Below are calculated values for 10 crystals of two elements. The table gives the electronic permittivity, minimum direct gap and static permittivity, computed with r2SCAN in the unnamed plane-wave code.

```
crystal	electronic relative permittivity	minimum direct gap (eV)	static relative permittivity
CaSe (rock salt)	5.081	3.459	11.04
Hf3N4 (I-43d)	10.076	2.319	40.94
GeO2 (Pbcn)	4.106	2.813	13.01
TeO3 (R-3c)	4.544	1.980	12.64
ZnS (P3m1)	5.423	2.719	8.50
SeO2 (P2_12_12_1)	3.761	3.816	9.47
SrO2 (Cmcm)	2.664	3.352	6.44
BiO2 (C2/c)	6.285	1.746	26.22
Sc2O3 (C2/m)	4.277	4.505	18.78
Li2S (antifluorite)	3.630	4.958	7.21
```

Of all crystals in the table, Hf3N4 has the highest static permittivity and SrO2 the lowest. The electronic permittivity and the static permittivity tend to rise together. A higher electronic permittivity usually comes with a higher static permittivity. An exception to the trend: ZnS has a higher electronic permittivity than GeO2 (5.423 against 4.106), but a lower static permittivity (8.50 against 13.01).